## Crystals of three elements with their computed minimum direct gaps

For 10 crystals of three elements, the table gives the minimum direct gaps. These are calculated values, obtained with r2SCAN in Quantum ESPRESSO 7.5. The crystal structures were relaxed beforehand with PBEsol, a different method from the one used for the values here. Keep in mind that the mean atomic mass is simply worked out from the formula and is not an output of the calculations.

```
crystal                    minimum direct gap (eV)  mean atomic mass (u)
K2PdBr4 (P4/mmm)                             1.433                 72.03
SrZrO3 (cubic perovskite)                    4.272                 45.37
LaAlO3 (R-3c)                                4.602                 42.78
YNbO4 (P2_1)                                 3.331                 40.97
YNbO4 (P2/c)                                 4.198                 40.97
RbHS (P2_1/m)                                3.640                 39.51
ZnSiS3 (Cc)                                  2.942                 37.93
SrCaF4 (P4/mmm)                              7.687                 33.95
MgZnO2 (P3m1)                                2.326                 30.42
NaNO2 (Imm2)                                 2.999                 17.25
```

In this table the mean atomic mass and the minimum direct gap show no clear relation to each other. Of all entries, SrCaF4 has the largest minimum direct gap (7.687 eV) and K2PdBr4 has the smallest minimum direct gap (1.433 eV).